# Crystals that contain scandium: effective hole mass and minimum direct gap

Listed below are 13 crystals that contain scandium together with their effective hole mass and minimum direct gap, each obtained from an LAK calculation in VASP. Note on method: the structures were relaxed with PBEsol ahead of, and independently of, the calculations reported here.

```
crystal	hole mass (mₑ)	minimum direct gap (eV)
Sc7GaN8 (P-6m2)	0.359	2.10
YSc5N6 (P2/m)	0.360	0.53
Sc3AlN4 (I4/mmm)	0.371	0.99
YSc2AlN4 (I4/mmm)	0.409	0.97
Y6ScInN8 (P2/m)	0.508	1.08
ScInN2 (Pmmn)	0.597	2.69
Y2Sc2AlN5 (Cm)	0.615	1.53
ScGaN2 (R-3m)	0.683	3.59
LiLu4ScS8 (F-43m)	0.789	2.70
ScAl2InO6 (P-3m1)	1.619	4.08
KScTi2O6 (Pmm2)	2.234	3.82
Sc2AlGaN4 (P3m1)	3.528	3.64
Sc3BN4 (Pm)	3.816	1.36
```

Taken as a whole, the table suggests that a larger effective hole mass usually accompanies a larger minimum direct gap. An exception is ScGaN2 compared with Sc3BN4: although the minimum direct gap of ScGaN2 is larger (3.59 eV against 1.36 eV), its effective hole mass is smaller (0.683 mₑ against 3.816 mₑ). Although the minimum direct gap of ScGaN2 (3.59 eV) is close to that of Sc2AlGaN4 (3.64 eV), their effective hole masses differ markedly: 0.683 mₑ against 3.528 mₑ.